## Computed maximum shift of a host atom, defect formation energy and outward shift of the neighbours for point defects in crystals that contain niobium

Calculations with SevenNet at the SevenNet-0 level yielded the maximum shift of a host atom, defect formation energy and outward shift of the neighbours reported below for 14 point defects in crystals that contain niobium.

```
crystal	crystal structure	defect	max. shift of a host atom (Å)	defect formation energy (eV)	mean outward shift of neighbours (Å)
TaNb3C4	Pm-3m	C vacancy (next to 6 Nb), cell of 31 atoms	0.11	0.11	0.1
Nb3Os	Pm-3n	Os-on-Nb antisite, cell of 32 atoms	0.03	1.18	0.0
Ti3NbO8	Cmmm	Ti vacancy (site 2 of 2), cell of 23 atoms	0.19	8.80	0.2
NbMoN2	Pmm2	Nb-on-Mo antisite, cell of 32 atoms	0.04	-1.27	0.0
NbAl6W	P4/mmm	Nb vacancy, cell of 31 atoms	0.16	1.81	0.0
NbH2	fluorite	H vacancy, cell of 23 atoms	0.08	-0.18	-0.1
Nb3Pt	Pm-3n	Pt vacancy, cell of 31 atoms	0.04	2.26	0.0
Ta2NbN3	P3	Nb vacancy (6-fold site), cell of 35 atoms	0.13	2.46	0.0
Li2TaNbO6	R3	Ta-on-Nb antisite, cell of 40 atoms	0.03	-1.19	0.0
Ta3Nb	Fm-3m	Nb-on-Ta antisite (next to 4 Nb and 4 Ta), cell of 32 atoms	0.01	-0.03	0.0
NbC	rock salt	C vacancy, cell of 31 atoms	0.11	-1.06	0.1
Ta5NbN6	Pm	Nb-on-Ta antisite (site 5 of 5), cell of 24 atoms	0.05	0.18	0.0
Sr2NbRuO6	I4/m	O vacancy (6-fold site), cell of 29 atoms	0.17	4.39	0.0
YNbO4	P2/c	Y-on-Nb antisite, cell of 24 atoms	0.32	3.01	0.3
```

The maximum shift of a host atom ranges from 0.01 Å for the Nb-on-Ta antisite in Ta3Nb to 0.32 Å for the Y-on-Nb antisite in YNbO4. In general, a larger maximum shift of a host atom goes along with a higher defect formation energy in this set.

Not all pairs follow the trend. For the C vacancy in NbC, the maximum shift of a host atom is larger than for the Os-on-Nb antisite in Nb3Os (0.11 Å against 0.03 Å), while the defect formation energy of the C vacancy in NbC (-1.06 eV) is lower than that of the Os-on-Nb antisite in Nb3Os (1.18 eV). A further exception concerns the C vacancy in TaNb3C4 and the Pt vacancy in Nb3Pt: although the C vacancy in TaNb3C4 has the larger maximum shift of a host atom (0.11 Å against 0.04 Å), its defect formation energy of 0.11 eV is lower than the 2.26 eV found for the Pt vacancy in Nb3Pt. For the 4 crystals that contain oxygen, the mean maximum shift of a host atom amounts to 0.18 Å, whereas the other crystals have a mean of 0.08 Å.

The defects considered here are neutral, with energies given for atoms exchanged with the pure elements.